Computed distance to the site's neighbours and change in volume per atom in point defects in crystals that contain bismuth

Here we consider 11 point defects in crystals that contain bismuth and report their distance to the site's neighbours and change in volume per atom, which were calculated at the PBEsol level with CP2K 2026.2.

```
crystal	crystal structure	defect	mean distance to neighbours (Å)	change in volume (%)
BaBiO3	C2/m	25% As	1.92	-6.31
Ga2BiSe4	P4/nnc	Zn-doped, cell of 28 atoms	2.48	-1.45
Cu3Sn2Bi	P-3m1	8.33% As	2.64	-0.82
Bi	R-3m	6.25% Sb	3.28	-0.49
Ba4Bi3	I-43d	Sb-doped, cell of 28 atoms	3.65	-0.46
RbBi2	cubic Laves	12.5% K	4.02	-0.33
Cu3Au3Sn5Bi	P3m1	11.1% Ag	2.87	0.02
La2BiO2	I4/mmm	10% C	2.36	2.26
KZnBi	P4/nmm	25% Ga	2.94	2.30
Bi2SeO2	I4/mmm	Ta-doped, cell of 25 atoms	1.93	3.08
SrHfNi2Bi2	R3m	25% Al	2.93	7.97
```

At one end of the range stands SrHfNi2Bi2 with 25% Al, with a change in volume per atom of 7.97 %, and at the other BaBiO3 with 25% As, with -6.31 %. Within this table, the change in volume per atom and the distance to the site's neighbours show no clear relation to each other.